### Table of volume per atom, formation energy and density for crystals of space group Cm

Using VASP at the PBEsol level, the volume per atom, formation energy and density were obtained for 14 crystals of space group Cm. They are listed below. The mean atomic mass needs no calculation beyond the formula itself.

| crystal | volume per atom (Å³) | formation energy (eV/atom) | density (g/cm³) | mean atomic mass (u) |
|---|---|---|---|---|
| Ga2SiGeO7 | 10.9 | -2.108 | 4.9 | 32.01 |
| Sc3AlIn3N7 | 11.4 | -0.951 | 6.3 | 43.17 |
| Zr3Ti3N4 | 12.7 | -1.509 | 6.2 | 47.33 |
| W3Si5Ge | 13.6 | -0.366 | 10.3 | 84.95 |
| TaNbWP3 | 15.1 | -0.877 | 10.1 | 91.77 |
| TaAg2Pt2 | 15.8 | -0.265 | 16.5 | 157.37 |
| Si5Ge2Sn2C | 20.5 | 0.178 | 4.3 | 53.51 |
| KNaAg4S3 | 21.0 | -0.449 | 5.2 | 65.53 |
| Zn2CdHgS4 | 22.1 | -0.572 | 5.4 | 71.50 |
| HfPt2TeSe5 | 23.2 | -0.616 | 8.7 | 121.23 |
| Al2In3Sb2P3 | 26.6 | -0.198 | 4.6 | 73.49 |
| In5As3P2 | 27.1 | -0.195 | 5.3 | 86.08 |
| SbAsTe2Se | 27.8 | -0.105 | 6.4 | 106.17 |
| Zn3CdHg2Te6 | 31.1 | -0.290 | 6.6 | 122.94 |

Of all the entries, Zn3CdHg2Te6 has the largest volume per atom, at 31.1 Å³. The smallest is that of Ga2SiGeO7, at 10.9 Å³. Where the volume per atom is larger, the formation energy is mostly higher too. Compare Zn3CdHg2Te6 with Si5Ge2Sn2C: the volume per atom is 31.1 Å³ and 20.5 Å³ respectively, so Zn3CdHg2Te6 has the larger volume per atom, yet its formation energy is lower (-0.290 eV/atom against 0.178 eV/atom). For the 3 crystals that contain tellurium, the mean volume per atom is 27.4 Å³. The remaining crystals give 17.9 Å³.